Table of band gap and electron affinity for films with (100) faces

For 12 films with (100) faces we computed the band gap and electron affinity with HSE06@PBE in GPAW, and the results are collected in the table. We did not relax the structures with the same method. They had been relaxed with PBEsol before these calculations.

| crystal | crystal structure | film | band gap (eV) | electron affinity (eV) |
|---|---|---|---|---|
| Al2BP3(100) | I-4m2 | 7.2 Å | 1.020 | 4.508 |
| Sn2SeS(100) | Pmn2_1 | 6.2 Å | 1.072 | 4.131 |
| Ag2Se(100) | Cmcm | 9.2 Å | 2.117 | 4.050 |
| ZnCd2SeS2(100) | I-4m2 | 8.1 Å | 2.436 | 3.889 |
| AlGaInAs3(100) | – | 8 Å, As at the surface | 1.608 | 3.753 |
| Pb3TeSeS(100) | I4mm | 8.7 Å | 1.160 | 3.747 |
| Cd3Te2Se(100) | Imm2 | 9.0 Å | 2.160 | 3.685 |
| Zn2CdSeS2(100) | Imm2 | 3.9 Å | 3.340 | 3.163 |
| MgZn2S3(100) | I-4m2 | 5.8 Å | 3.644 | 3.148 |
| Si3Ge(100) | Pmn2_1 | 5.8 Å, H-capped | 2.143 | 2.997 |
| ZrGeO4(100) | C2/m | 16.9 Å | 5.257 | 2.811 |
| Mg5Zn2O7(100) | C2/m | 9.4 Å | 3.768 | 2.298 |

There is a tendency in the table: a larger electron affinity mostly comes with a smaller band gap. The tendency does not hold for Ag2Se(100) and Pb3TeSeS(100). The electron affinity of Ag2Se(100) is larger, 4.050 eV compared with 3.747 eV, but its band gap, 2.117 eV, is larger than that of Pb3TeSeS(100), 1.160 eV. Another exception appears when ZnCd2SeS2(100) is compared with Si3Ge(100). Although ZnCd2SeS2(100) has the larger electron affinity of the two (3.889 eV versus 2.997 eV), its band gap of 2.436 eV is larger than the value of 2.143 eV found for Si3Ge(100). The band gap spans the range from 1.020 eV for Al2BP3(100) to 5.257 eV for ZrGeO4(100).